### Band gaps of selected crystals that contain aluminium

Calculation setup: r2SCAN+D3(BJ), code VASP 6.6.1. The table gives band gaps for 14 crystals that contain aluminium. Before these calculations, all crystal structures were relaxed with PBEsol. Note on the mass column: it is determined by the formula and involves no calculation.

```json
[
  {"crystal": "Al3Sb2N (I-4m2)", "band gap (eV)": 0.00, "mean atomic mass (u)": 56.41},
  {"crystal": "Al3Cu (P6_3/mmc)", "band gap (eV)": 0.00, "mean atomic mass (u)": 36.12},
  {"crystal": "LiAlSi (P4/nmm)", "band gap (eV)": 0.00, "mean atomic mass (u)": 20.67},
  {"crystal": "Al4Ga5InSb10 (Pm)", "band gap (eV)": 0.51, "mean atomic mass (u)": 89.45},
  {"crystal": "AlGaInSb3 (Imm2)", "band gap (eV)": 0.63, "mean atomic mass (u)": 96.13},
  {"crystal": "Al2SbP (R3m)", "band gap (eV)": 0.80, "mean atomic mass (u)": 51.67},
  {"crystal": "Al2InSbAs2 (Imm2)", "band gap (eV)": 0.97, "mean atomic mass (u)": 73.40},
  {"crystal": "Al3Sb2P (I-4m2)", "band gap (eV)": 1.19, "mean atomic mass (u)": 59.24},
  {"crystal": "GaAlAs2 (Pmc2_1)", "band gap (eV)": 1.44, "mean atomic mass (u)": 61.64},
  {"crystal": "Al2Ga2As3P (Cm)", "band gap (eV)": 1.50, "mean atomic mass (u)": 56.14},
  {"crystal": "AlInAsP (I2_12_12_1)", "band gap (eV)": 1.77, "mean atomic mass (u)": 61.92},
  {"crystal": "Al2GaP3 (C222)", "band gap (eV)": 1.91, "mean atomic mass (u)": 36.10},
  {"crystal": "Al6GaN7 (R3m)", "band gap (eV)": 3.42, "mean atomic mass (u)": 23.55},
  {"crystal": "LaAlO3 (cubic perovskite)", "band gap (eV)": 4.03, "mean atomic mass (u)": 42.78}
]
```

There is no discernible trend of band gap with mean atomic mass among these entries. The mean atomic mass of Al3Cu (36.12 u) is close to that of Al2GaP3 (36.10 u). Their band gap values, 0.00 eV and 1.91 eV, are not.